Crystals that contain platinum: shear modulus, bulk modulus, minimum optical phonon frequency and formation energy

This table records the shear modulus, bulk modulus, minimum optical phonon frequency and formation energy calculated for 10 crystals that contain platinum. The unnamed code was used with PBE throughout.

```
crystal          shear modulus (GPa)  bulk modulus (GPa)  min. optical phonon at Γ (cm⁻¹)  formation energy (eV/atom)
Al2Pt (I4/mmm)                    45                 145                           146.43                       -0.72
PdPt5Si3 (C2)                     66                 198                            76.77                       -0.71
NiPtSi (P3m1)                     58                 167                            91.33                       -0.53
HfPtBi (I4mm)                     30                  84                            36.26                       -0.50
CoPtSi4 (R-3m)                    49                 161                            81.64                       -0.46
AgPtSn2 (P-3m1)                   23                  79                            67.39                       -0.29
Mn6PtIr (P-6m2)                  157                 281                            48.06                       -0.18
Cu3PtSn4 (P2/m)                   34                  87                            40.94                       -0.17
Cu6PtAs (Fm-3m)                   43                 144                            80.59                       -0.04
Pt3Ru5 (Pmm2)                    117                 285                            69.43                        0.05
```

The bulk modulus tended to follow the shear modulus. Crystals whose shear modulus was higher generally showed a higher bulk modulus. Mn6PtIr and Pt3Ru5 went against this. With a shear modulus of 157 GPa, Mn6PtIr exceeded Pt3Ru5, at 117 GPa, yet the bulk modulus of Mn6PtIr was 281 GPa and thus lower than the 285 GPa of Pt3Ru5. No crystal in the table had a shear modulus above that of Mn6PtIr, which was 157 GPa, or below that of AgPtSn2, which was 23 GPa.